## Computed formation energy, density and mean nearest-neighbour distance across crystals that contain silicon

For 21 crystals that contain silicon, the formation energy, density and mean nearest-neighbour distance were calculated with PET-OMat-S, using UPET, and the results are collected in the table. Unlike the other columns, the mean atomic mass needs no calculation. It is fixed by the chemical formula.

| crystal | formation energy (eV/atom) | density (g/cm³) | mean atomic mass (u) | mean nearest-neighbour distance (Å) |
|---|---|---|---|---|
| Pt3IrSi2Ge2 (Pm) | -0.57 | 12.9 | 122 | 2.46 |
| W2Si (P-31m) | 0.55 | 12.1 | 132 | 2.44 |
| CoRu5Si2Ge (Amm2) | -0.20 | 9.5 | 77 | 2.36 |
| MnRu2Si (Heusler) | -0.46 | 9.2 | 71 | 2.56 |
| Hf2TaNbSi4 (Pmmm) | -0.35 | 9.2 | 93 | 2.63 |
| Ni2AgSi (Heusler) | -0.07 | 8.4 | 63 | 2.54 |
| Si3Bi5 (Pm-3m) | 0.45 | 8.3 | 141 | 3.04 |
| Pd2Ru2Si3Ge (Pm) | -0.51 | 8.1 | 71 | 2.45 |
| ZrHfSi2 (Pmm2) | -0.55 | 7.4 | 81 | 2.62 |
| Zr3HfSi3Ge (Pm) | -0.87 | 7.1 | 76 | 2.62 |
| NdMn2Si2 (I4/mmm) | -0.60 | 6.3 | 62 | 2.52 |
| Mo3Si3C5 (Cm) | 0.40 | 6.2 | 39 | 1.92 |
| VMoSi2 (Cmmm) | -0.16 | 6.1 | 51 | 2.49 |
| HfTiSi4 (Amm2) | -0.55 | 6.1 | 56 | 2.54 |
| SiGe10Pb (P1) | 0.19 | 5.9 | 80 | 2.53 |
| PtSi3P2 (P1) | -0.42 | 5.4 | 57 | 2.30 |
| Ti2SiGe3 (Cm) | -0.15 | 5.3 | 57 | 2.48 |
| AgSi2 (I4/mcm) | 0.52 | 5.2 | 55 | 2.51 |
| CoNi4PdSi12 (Cmmm) | -0.35 | 5.0 | 41 | 2.34 |
| Ti2NbVSi8 (Pmm2) | -0.46 | 4.5 | 39 | 2.50 |
| SiGe (R3m) | 0.02 | 3.8 | 50 | 2.41 |

In the formation energy column, the top value is found for W2Si and the bottom value for Zr3HfSi3Ge, 0.55 eV/atom and -0.87 eV/atom respectively. Between the mean nearest-neighbour distance and the formation energy, no consistent trend can be seen here. With a mean nearest-neighbour distance of 2.46 Å for Pt3IrSi2Ge2 and 2.44 Å for W2Si, the two crystals are almost alike in this respect, yet their formation energy differs markedly, -0.57 eV/atom compared with 0.55 eV/atom. The 4 crystals that contain hafnium have a mean formation energy of -0.58 eV/atom, the others one of -0.11 eV/atom.